# Calculated basal-plane Drude plasma energy, density of states near the Fermi level, basal-plane product of resistivity and mean free path and lattice parameter c of crystals of the WC type

This entry covers 11 crystals of the WC type. Their basal-plane Drude plasma energy, density of states near the Fermi level, basal-plane product of resistivity and mean free path and lattice parameter c were calculated with PBEsol, using GPAW.

| crystal | basal-plane Drude plasma energy (eV) | DOS within 0.2 eV of the Fermi level (states/eV per atom) | basal-plane product of resistivity and mean free path (×10⁻¹⁶ Ω m²) | c (Å) |
|---|---|---|---|---|
| NbN | 1.785 | 0.12 | 50.207 | 2.851 |
| AlAg | 6.676 | 0.23 | 12.979 | 4.378 |
| WGe | 3.035 | 0.29 | 27.648 | 3.594 |
| LiPt | 8.072 | 0.31 | 7.192 | 4.233 |
| CrC | 3.648 | 0.31 | 15.171 | 2.606 |
| WSi | 3.498 | 0.32 | 21.095 | 3.516 |
| MoP | 5.248 | 0.39 | 12.313 | 3.173 |
| AgPt | 7.691 | 0.40 | 7.218 | 4.749 |
| CuPt | 7.715 | 0.41 | 6.770 | 4.305 |
| RuMo | 7.632 | 0.90 | 5.351 | 4.398 |
| CuRu | 7.919 | 1.24 | 4.136 | 4.304 |

- A higher density of states near the Fermi level usually goes with a smaller basal-plane product of resistivity and mean free path here. This is a tendency, not a strict rule.
- Compare WSi with AlAg. The density of states near the Fermi level of WSi is higher, at 0.32 states/eV per atom versus 0.23 states/eV per atom. Its basal-plane product of resistivity and mean free path, at 21.095 ×10⁻¹⁶ Ω m² versus 12.979 ×10⁻¹⁶ Ω m², is larger all the same.
- MoP too goes against the tendency when set beside LiPt. It has the higher density of states near the Fermi level of the two, 0.39 states/eV per atom compared with 0.31 states/eV per atom for LiPt. Its basal-plane product of resistivity and mean free path, 12.313 ×10⁻¹⁶ Ω m², is larger than the 7.192 ×10⁻¹⁶ Ω m² found for LiPt.
- The density of states near the Fermi level ranges from 0.12 states/eV per atom for NbN to 1.24 states/eV per atom for CuRu.